Values of volume per atom and density obtained for crystals of space group I4/mmm

Calculations with r2SCAN in VASP gave the volume per atom and density of 11 crystals of space group I4/mmm, which are collected in the table below.

| crystal | volume per atom (Å³) | density (g/cm³) |
|---|---|---|
| Zr3NbN4 | 11.734 | 7.48 |
| Ge5Te4Se | 25.743 | 6.14 |
| Fe | 11.437 | 8.11 |
| SnO2 | 29.523 | 2.83 |
| NiSi2 | 12.515 | 5.08 |
| Ta2NbC3 | 11.185 | 12.15 |
| AlIn3 | 24.019 | 6.42 |
| Sb2TeS2 | 25.665 | 5.63 |
| KAgO | 21.999 | 4.10 |
| Hf2NbN3 | 11.288 | 12.06 |
| ScAl8Cu4 | 14.570 | 4.51 |

- The table showed a tendency for the volume per atom to be smaller in crystals where the density was higher.
- One exception was Ge5Te4Se, whose density of 6.14 g/cm³ was higher than the 4.10 g/cm³ of KAgO, while its volume per atom, 25.743 Å³, was larger than that of KAgO, 21.999 Å³.
- Despite its larger volume per atom, Ge5Te4Se had a higher density than KAgO. This followed entirely from its heavier atoms: the mean atomic mass was 95.3 u for Ge5Te4Se and 54.3 u for KAgO.
- Averaged over the 3 crystals that contain niobium, the volume per atom was 11.402 Å³, and over the remaining ones 20.684 Å³.